**Calculated band gaps of crystals of space group Cm**

We calculate the band gaps of 7 crystals of space group Cm with LDA, using PySCF 2.15.1, and collect the results in the table below. The crystal structures were relaxed with rev-vdW-DF2 before these calculations. Unlike the other columns, the mean atomic mass comes from the chemical formula, not from a calculation.

```
crystal    band gap (eV)  mean atomic mass (u)
GeSn3Se4            0.00                    93
GeSn3O4             0.54                    62
Ge4TeSeS2           0.75                    70
W3Te5S              0.77                   136
W3TeS5              0.79                    93
Mo2SeS3             0.80                    61
WTeS                0.83                   114
```

The band gap goes up and down with no clear dependence on the mean atomic mass. The mean band gap is 0.43 eV for the 3 crystals that contain germanium and 0.80 eV for the rest.